The table below collects the degree of spin polarisation near the Fermi level, maximum atomic spin moment and density of states near the Fermi level for 9 crystals that contain manganese, computed with MS2 in GPAW.

| crystal | structure | degree of spin polarisation (%) | max. spin moment of an atom (μB) | DOS within 0.2 eV of the Fermi level (states/eV per atom) |
|---|---|---|---|---|
| Mn2TeSe | P4/mmm | 16 | 4.33 | 0.30 |
| MnAu2Sn | Heusler | 31 | 3.98 | 0.26 |
| MnAu | CsCl type | 33 | 3.96 | 0.45 |
| MnPd | CsCl type | 37 | 3.96 | 0.50 |
| MnPt3 | Cu3Au type | 21 | 3.81 | 0.72 |
| MnCu2PbS4 | I-42m | 46 | 3.75 | 0.43 |
| MnNi3 | Cu3Au type | 28 | 3.34 | 0.50 |
| Mn3Ge | Cu3Au type | 13 | 1.98 | 1.16 |
| Mn3Al | Fm-3m | 100 | 1.78 | 0.54 |

There is no obvious connection in this table between the degree of spin polarisation near the Fermi level of a crystal and its maximum atomic spin moment. Nothing in the table has a degree of spin polarisation near the Fermi level above that of Mn3Al, 100 %, or below that of Mn3Ge, 13 %.